**Calculated ionisation energy, electron affinity and band gap of films that contain selenium**

In this example we look at 7 films that contain selenium. For each of them the table gives the ionisation energy, electron affinity and band gap, all calculated with PBE+D3(BJ) using GPAW. The geometry of each crystal was taken from a previous relaxation, which used r2SCAN as its method.

| crystal | crystal structure | film | ionisation energy (eV) | electron affinity (eV) | band gap (eV) |
|---|---|---|---|---|---|
| TlCuSe2(110) | I-42d | 8.3 Å | 4.9 | 4.69 | 0.200 |
| MgCdSe2(11-20) | R3m | 10.8 Å | 5.9 | 4.04 | 1.873 |
| Zn2CdSeS2(11-20) | P3m1 | 7.9 Å | 5.9 | 3.96 | 1.908 |
| CdSe(10-10) | wurtzite | 3.8 Å | 5.5 | 3.59 | 1.935 |
| MgSe(110) | zinc blende | 12.6 Å | 6.2 | 3.53 | 2.709 |
| Na4SeS(101) | P4/mmm | 3.8 Å | 3.9 | 1.76 | 2.192 |
| BeSe(110) | zinc blende | 3.7 Å | 6.2 | 1.36 | 4.800 |

There is a clear inverse trend between the electron affinity and the band gap. On the whole, the crystals with a larger electron affinity show a smaller band gap. Not every pair follows the trend, however. MgSe(110) has a larger electron affinity than Na4SeS(101), with 3.53 eV compared with 1.76 eV, but its band gap of 2.709 eV is larger than the 2.192 eV of Na4SeS(101). Reading down the column, we find that the band gap is largest for BeSe(110), at 4.800 eV, and smallest for TlCuSe2(110), at 0.200 eV.